# Computed values for crystals that contain tantalum: effective electron mass and density

This table collects the calculated effective electron mass and density of 7 crystals that contain tantalum. All values come from PW91 calculations carried out in SIESTA.

| crystal | structure | electron mass (mₑ) | density (g/cm³) |
|---|---|---|---|
| Na2TaNbO6 | R3 | 0.642 | 5.63 |
| LuScTa2O8 | Cm | 0.980 | 6.76 |
| Y2TaNbO8 | C2 | 2.961 | 6.40 |
| LuTaO4 | P2_1 | 1.742 | 9.78 |
| YTaPb2O6 | Amm2 | 0.430 | 8.09 |
| Y2TaSbO8 | P2 | 1.048 | 6.61 |
| TaCuO3 | R-3c | 0.561 | 8.61 |

At 9.78 g/cm³, the density of LuTaO4 is the highest in the table. The density of Na2TaNbO6, at 5.63 g/cm³, is the lowest. Within this set of crystals, the effective electron mass cannot be read off from the density.

Volumes from PW91 tend to be a little larger than measured, which makes the densities a little too low. It should be borne in mind that calculations such as these do not establish whether the crystals can be made. Several exist only on paper.